**Exercise: mean nearest-neighbour distance, elastic constant C33 and Young's modulus for crystals of space group R3m that contain nitrogen**

The table holds calculated mean nearest-neighbour distance, elastic constant C33 and Young's modulus for 14 crystals of space group R3m that contain nitrogen. The method was MACE-MPA-0, and the program was MACE.

\begin{tabular}{lrrr}
\hline
crystal & mean nearest-neighbour distance (Å) & C33 (GPa) & Young's modulus (GPa) \\
\hline
MgGeN2 & 1.8984 & 278 & 163.88 \\
ZnGeN2 & 1.8995 & 301 & 195.53 \\
ZrVSiN & 2.2427 & 150 & 101.04 \\
HfMoCN & 2.2113 & 339 & 296.06 \\
Ga7SbAs3N3 & 2.1761 & 125 & 63.09 \\
Ga2In5N7 & 2.0851 & 234 & 138.47 \\
Ti3NbCN3 & 2.1313 & 445 & 403.07 \\
Zr2HfNbN4 & 2.2571 & 392 & 303.95 \\
YSc2AlN4 & 2.2250 & 416 & 312.23 \\
Ga2In2Sb3N & 2.4782 & 98 & 49.48 \\
In5AsP3N & 2.4670 & 128 & 70.88 \\
CdGeN2 & 1.9528 & 287 & 104.18 \\
Ti2Nb2VN5 & 2.1098 & 355 & 330.08 \\
AlIn4N5 & 2.0943 & 250 & 136.35 \\
\hline
\end{tabular}

Sort the crystals by Young's modulus. The elastic constant C33 then mostly grows as well. So a higher Young's modulus tends to mean a higher elastic constant C33. Compare Ga2In5N7 and CdGeN2. The Young's modulus is higher for Ga2In5N7, 138.47 GPa against 104.18 GPa. Still, the elastic constant C33 of Ga2In5N7 is lower, 234 GPa against 287 GPa. Take the 3 crystals that contain niobium. Their elastic constant C33 is 397 GPa on average. The remaining crystals average 237 GPa. Ti3NbCN3 has the highest elastic constant C33 in the table, 445 GPa. The lowest elastic constant C33 belongs to Ga2In2Sb3N, with 98 GPa.